Point defects in crystals that contain cadmium: distance to the site's neighbours and change in volume per atom

Calculated values of distance to the site's neighbours and change in volume per atom are given below for 8 point defects in crystals that contain cadmium. All were obtained with r2SCAN using VASP.

| crystal | crystal structure | defect | mean distance to neighbours (Å) | change in volume (%) |
|---|---|---|---|---|
| NaCdSb | Pnma | 25% Te | 3.243 | 1.53 |
| Cd3Se2S | P3m1 | 25% Sb | 2.825 | 2.40 |
| CdHgTeSe | Pmm2 | 25% Sb | 2.750 | -0.57 |
| Cd3Hg2Te3Se2 | R3m | 16.7% P | 2.574 | -3.43 |
| CdGeAs2 | I-42d | 12.5% Ga | 2.519 | -0.35 |
| Zn2Cd4Se3S3 | P3m1 | As-doped, cell of 36 atoms | 2.509 | 0.52 |
| Cd4SeS3 | P3m1 | 25% Al | 2.461 | -2.96 |
| BeCdTeSe | P3m1 | 25% Sb | 2.375 | 2.05 |

The values in the table give no indication of a clear link between the distance to the site's neighbours and the change in volume per atom. Among the crystals listed, NaCdSb with 25% Te has the largest distance to the site's neighbours, at 3.243 Å, and BeCdTeSe with 25% Sb the smallest, at 2.375 Å.